Density, formation energy and volume per atom of crystals that contain carbon

The following density, formation energy and volume per atom values were obtained from MACE calculations with MACE-MPA-0. The set comprised 10 crystals that contain carbon.

\begin{tabular}{lrrrr}
\hline
crystal & structure & density (g/cm³) & formation energy (eV/atom) & volume per atom (Å³) \\
\hline
Ta2CN & P4/mmm & 14.70 & -0.787 & 10.957 \\
HfTaC2 & R-3m & 13.57 & -0.896 & 11.729 \\
ZrTa5C6 & C2/m & 12.93 & -0.707 & 11.434 \\
NbRu2CN2 & Pm & 8.55 & 0.014 & 10.852 \\
Hf2Ti3NbC6 & C2/m & 8.21 & -0.858 & 11.225 \\
Nb2CN & P4/nmm & 7.78 & -0.739 & 11.297 \\
TiMoCS & P-6m2 & 6.23 & -0.787 & 12.516 \\
Sn7C & P-43m & 5.96 & 0.329 & 29.364 \\
HfSi6Ge3C4 & R3m & 4.90 & 0.053 & 14.840 \\
Si7C & Cm & 2.44 & 0.189 & 17.737 \\
\hline
\end{tabular}

A larger volume per atom mostly went together with a lower density. Against the tendency, HfTaC2 shows a larger volume per atom than Hf2Ti3NbC6 (11.729 Å³ vs. 11.225 Å³), while its density is higher (13.57 g/cm³ vs. 8.21 g/cm³). HfTaC2 was the denser of the two even though its volume per atom was larger. Its atoms were heavier on average, 95.9 u against 55.5 u for Hf2Ti3NbC6, and since density is mean atomic mass over volume per atom, this accounted for the difference.